Let us work through a set of 11 crystals that contain cobalt. Their elastic constant C44 and shear modulus were calculated with LAMMPS 22 Jul 2025 at the EAM level and are listed below. The mean atomic mass is not a result of the calculations. It follows directly from the chemical formula.

```
crystal     structure  mean atomic mass (u)  C44 (GPa)  shear modulus (GPa)
Al2CoCu2          R3m                 48.00      30.12                   30
Co3NiPt          P3m1                 86.11      37.53                   32
Fe2Co3Cu3        P4mm                 59.89      84.50                   47
FeCo4          I4/mmm                 58.32      99.90                   53
Co3Au      Cu3Au type                 93.44      80.58                   53
FeCo2Pd2          R3m                 77.31      49.94                   56
Co5Pd           P-6m2                 66.85      55.12                   58
CoNi2Pt3       P4/mmm                126.93      89.77                   60
Co2Cu       CdI2 type                 60.47      50.93                   61
AlCo        CsCl type                 42.96     130.85                  107
CoW15           Pm-3m                176.03     153.39                  148
```

As a rule, shear modulus and elastic constant C44 move together in this table. A higher shear modulus tends to come with a higher elastic constant C44, though not in every case. Compare Co2Cu and FeCo4. Co2Cu has the higher shear modulus, 61 GPa against 53 GPa. But its elastic constant C44, 50.93 GPa, is lower than the 99.90 GPa of FeCo4. Likewise, compare FeCo2Pd2 with Fe2Co3Cu3. Although FeCo2Pd2 has the higher shear modulus of the two (56 GPa against 47 GPa), its elastic constant C44 is lower (49.94 GPa against 84.50 GPa). The shear modulus ranges from 30 GPa for Al2CoCu2 up to 148 GPa for CoW15.